# Density and bulk modulus computed for a set of crystals that contain oxygen

Listed below are 15 crystals that contain oxygen with their density and bulk modulus, all calculated with PET-MAD-S 1.6 using UPET.

\begin{tabular}{lrrr}
\hline
crystal & structure & density (g/cm³) & bulk modulus (GPa) \\
\hline
WMoO4 & P-42\_1m & 8.55 & 253.7 \\
GeO2 & rutile & 6.22 & 237.5 \\
ZrGeO4 & I4\_1/a & 6.03 & 220.4 \\
Hf2NbWO8 & P1 & 9.54 & 215.5 \\
HfWSi4Sn2O16 & P-4m2 & 6.30 & 214.9 \\
Li2SbPO6 & R-3 & 5.00 & 190.2 \\
HfO2 & I4\_1/amd & 8.29 & 183.4 \\
Ba2VGaO6 & Fm-3m & 6.64 & 169.8 \\
SrTaNO2 & C2/m & 7.93 & 164.1 \\
BaSnO3 & cubic perovskite & 7.16 & 153.4 \\
CdO & rock salt & 8.19 & 148.3 \\
NbInS2O2 & Cmmm & 5.09 & 124.6 \\
ScVPb2O6 & Amm2 & 7.37 & 82.6 \\
Ta3VO10 & P-4 & 6.71 & 58.8 \\
W2S3O3 & C2/m & 5.11 & 53.2 \\
\hline
\end{tabular}

The density ranges from 5.00 g/cm³ for Li2SbPO6 to 9.54 g/cm³ for Hf2NbWO8. Within this table, the bulk modulus cannot be read from the density.

The 3 crystals that contain hafnium have a mean density of 8.04 g/cm³. The others have a mean density of 6.67 g/cm³. A similar density does not imply a similar bulk modulus: Ba2VGaO6 and Ta3VO10 have densities of 6.64 g/cm³ and 6.71 g/cm³ but bulk moduli of 169.8 GPa and 58.8 GPa.